**Crystals that contain titanium: computed volume per atom, longitudinal speed of sound and Poisson's ratio**

Using MACE 0.3.16 with MACE-MPA-0+D3(BJ), the volume per atom, longitudinal speed of sound and Poisson's ratio were calculated for 16 crystals that contain titanium, and the table below gives the values.

| crystal | volume per atom (Å³) | longitudinal speed of sound (km/s) | Poisson's ratio |
|---|---|---|---|
| TiSiO4 (Pmmm) | 9.215 | 10.207 | 0.248 |
| ScTiO3 (Pmn2_1) | 9.739 | 8.152 | 0.281 |
| Mg4TiSiO8 (F-43m) | 10.078 | 9.111 | 0.264 |
| TiO2 (rutile) | 10.477 | 8.995 | 0.293 |
| Ti3VO8 (Cm) | 12.031 | 7.967 | 0.350 |
| SrTiO3 (R3m) | 12.065 | 6.938 | 0.274 |
| Ba2Ti3PbO9 (P-3m1) | 12.689 | 6.882 | 0.258 |
| Hf2TiSnO8 (P2) | 13.379 | 5.857 | 0.375 |
| BaSrZrTiO6 (I-4) | 13.544 | 6.890 | 0.284 |
| Ba3Ti2SnO9 (Amm2) | 13.546 | 6.021 | 0.229 |
| Ba3Hf2TiO9 (P-3m1) | 14.023 | 6.304 | 0.247 |
| TiNiGe (half-Heusler) | 14.599 | 5.981 | 0.296 |
| TiPbBi2O6 (R3) | 15.130 | 3.405 | 0.413 |
| Ti4Co4Sb3As (P-43m) | 15.988 | 6.348 | 0.310 |
| TiO2 (P3_121) | 18.659 | 3.468 | 0.175 |
| TiSiO4 (F-43m) | 20.717 | 8.686 | 0.387 |

Of all the entries, TiSiO4 (F-43m) reaches the largest volume per atom and TiSiO4 (Pmmm) the smallest volume per atom, at 20.717 Å³ and 9.215 Å³ respectively. On the whole, a larger volume per atom goes with a lower longitudinal speed of sound in this table. For TiSiO4 (F-43m) and Hf2TiSnO8 the tendency does not hold. With 20.717 Å³, the volume per atom of TiSiO4 (F-43m) is larger than the 13.379 Å³ of Hf2TiSnO8, yet its longitudinal speed of sound, 8.686 km/s, is higher than 5.857 km/s.